## Calculated formation energy, mean nearest-neighbour distance and density for crystals of space group R-3m

The table below lists the formation energy, mean nearest-neighbour distance and density of 12 crystals of space group R-3m, calculated with PET-OMat-S+D3(BJ) in UPET. Unlike the other columns, the mean atomic mass was not calculated. It is fixed by the formula of each crystal.

```
crystal   mean atomic mass (u)  formation energy (eV/atom)  mean nearest-neighbour distance (Å)  density (g/cm³)
LiScS2                      29                      −1.943                                2.567             2.83
Y2Al3N5                     33                      −1.388                                2.156             5.14
ScGaN2                      36                      −1.128                                2.170             5.70
Na2BrCl                     40                      −1.951                                2.845             2.84
Ca2PI                       60                      −1.584                                2.948             3.47
AlTe                        77                      −0.286                                2.614             4.20
NaLaTe2                    104                      −1.402                                3.206             5.25
PbBi6S10                   105                      −0.491                                2.796             6.81
InTe                       121                      −0.286                                2.823             5.68
Bi2Se3                     131                      −0.394                                2.904             7.67
MnBi2Te4                   140                      −0.206                                2.979             7.61
BiSbTe3                    143                      −0.173                                3.060             7.18
```

Crystals with a larger mean nearest-neighbour distance tend to have a higher mean atomic mass as well, although the trend is not perfect. The trend does not hold everywhere. Compare Ca2PI and PbBi6S10, with a mean nearest-neighbour distance of 2.948 Å and 2.796 Å respectively. Although Ca2PI has the larger mean nearest-neighbour distance, its mean atomic mass of 60 u is lower than the 105 u found for PbBi6S10.

The mean nearest-neighbour distance ranges from 2.156 Å for Y2Al3N5 to 3.206 Å for NaLaTe2. A similar mean nearest-neighbour distance does not imply a similar mean atomic mass. For Na2BrCl and InTe the mean nearest-neighbour distances are 2.845 Å and 2.823 Å, whereas the mean atomic masses are 40 u and 121 u.